This table contains 12 films with (010) faces that contain oxygen. Their band gap, ionisation energy and surface energy were not taken from experiment but calculated with PBE in Quantum ESPRESSO.

```
crystal         crystal structure    film  band gap (eV)  ionisation energy (eV)  surface energy (J/m²)
NaLiCl2O8(010)               Amm2   6.8 Å          5.499                    7.69                   0.08
SiGeO4(010)              P2_12_12   4.7 Å          3.742                    7.67                   0.36
TaVO5(010)                 P2_1/m   7.5 Å          1.678                    6.66                   0.47
LaTaO4(010)                Cmc2_1   7.5 Å          3.292                    6.33                   0.64
LuTaO4(010)                    Pc  10.2 Å          4.707                    7.14                   0.65
ZrHf3O8(010)                 Immm   6.9 Å          4.064                    7.39                   0.75
TiO2(010)                    Pbca   9.3 Å          2.660                    7.90                   0.80
MgCd3O4(010)                   Cm   5.3 Å          1.205                    5.69                   0.82
MgZn4CdO6(010)                 Cm  15.1 Å          1.167                    6.31                   0.84
LaYO3(010)                 P2_1/m   3.8 Å          3.138                    4.65                   0.86
La2ScInO6(010)             P2_1/c   5.7 Å          2.654                    4.92                   1.02
LiLa2RuO6(010)             P2_1/c   5.8 Å          0.654                    4.83                   1.04
```

- Of all entries, LiLa2RuO6(010) has the highest surface energy, at 1.04 J/m², and NaLiCl2O8(010) the lowest, at 0.08 J/m².
- The surface energy and the ionisation energy largely run in opposite directions: the higher the ionisation energy, the lower the surface energy in most cases.
- One deviation is found for TiO2(010) and TaVO5(010). The ionisation energy is 7.90 eV for TiO2(010) and 6.66 eV for TaVO5(010), while the surface energy is 0.80 J/m² and 0.47 J/m², so the surface energy of TiO2(010) is higher despite its higher ionisation energy.
- An additional exception is observed when ZrHf3O8(010) is compared with LaTaO4(010). The ionisation energy of ZrHf3O8(010) is higher (7.39 eV against 6.33 eV), whereas its surface energy (0.75 J/m²) is higher than that of LaTaO4(010) (0.64 J/m²).
- Averaged over the 4 crystals that contain lanthanum, the surface energy is 0.89 J/m². For the other crystals the average is 0.60 J/m².